**Table of distance to the site's neighbours, density of states near the Fermi level and change in volume per atom for point defects in crystals that contain silicon**

The table below gives distance to the site's neighbours, density of states near the Fermi level and change in volume per atom for 6 point defects in crystals that contain silicon, all calculated with r2SCAN using VASP.

| crystal | crystal structure | defect | mean distance to neighbours (Å) | DOS within 0.4 eV of the Fermi level (states/eV per atom) | change in volume (%) |
|---|---|---|---|---|---|
| Si5Ge2SnC2 | R3m | 25% B | 2.103 | 0.187 | 0.91 |
| ZrCuSiP | P4/nmm | Zn-doped, cell of 32 atoms | 2.492 | 0.205 | 0.72 |
| Si3C | P-4m2 | 3.33% Sb | 2.466 | 0.079 | 1.57 |
| ZrHf2TiSi8 | C222 | 6.25% Al | 2.783 | 0.359 | 1.01 |
| NbSi2 | P6_422 | 16.7% As | 2.881 | 0.281 | 1.83 |
| ZrTiSi2Ge2 | P2 | 16.7% Hf | 2.841 | 0.335 | 0.90 |

I see a general tendency for a higher density of states near the Fermi level to go with a larger distance to the site's neighbours. ZrHf2TiSi8 with 6.25% Al does not fit the trend. Compared with NbSi2 with 16.7% As, its density of states near the Fermi level is higher (0.359 states/eV per atom against 0.281 states/eV per atom), while its distance to the site's neighbours is smaller (2.783 Å against 2.881 Å). Mean density of states near the Fermi level: 0.300 states/eV per atom for the 3 crystals that contain zirconium, 0.182 states/eV per atom for all others.